Logged here are 8 crystals of four elements with their elastic constant C12, elastic constant C13 and shear modulus, computed at the r2SCAN+D3(BJ)-ATM level using the unnamed code.

| crystal | structure | C12 (GPa) | C13 (GPa) | shear modulus (GPa) |
|---|---|---|---|---|
| Ba2AlSbO6 | P4/mmm | 105 | 102.79 | 113.2 |
| LaLuSc2O6 | R3 | 141 | 93.90 | 76.5 |
| AlBPN | P3m1 | 85 | 59.38 | 127.0 |
| InBPN | P3m1 | 71 | 57.43 | 80.1 |
| GaBPN | P3m1 | 81 | 50.00 | 129.2 |
| MgZnSeS | P3m1 | 51 | 41.66 | 23.2 |
| MgCdSeS | P3m1 | 47 | 40.07 | 17.1 |
| In4TeSeS2 | P3m1 | 23 | 11.35 | 14.9 |

There is a general tendency in the table for a higher elastic constant C12 to go with a higher shear modulus, although it does not hold for every pair. It does not hold for LaLuSc2O6 against GaBPN: elastic constant C12 141 GPa against 81 GPa, but shear modulus 76.5 GPa against 129.2 GPa, so the shear modulus of LaLuSc2O6 is lower. Replacing one element by its heavier neighbour in the same group does not shift the shear modulus consistently one way, as AlBPN 127.0 GPa, GaBPN 129.2 GPa, InBPN 80.1 GPa shows.

Calculations of this kind do not show whether all of these crystals can be made, and some exist only on paper.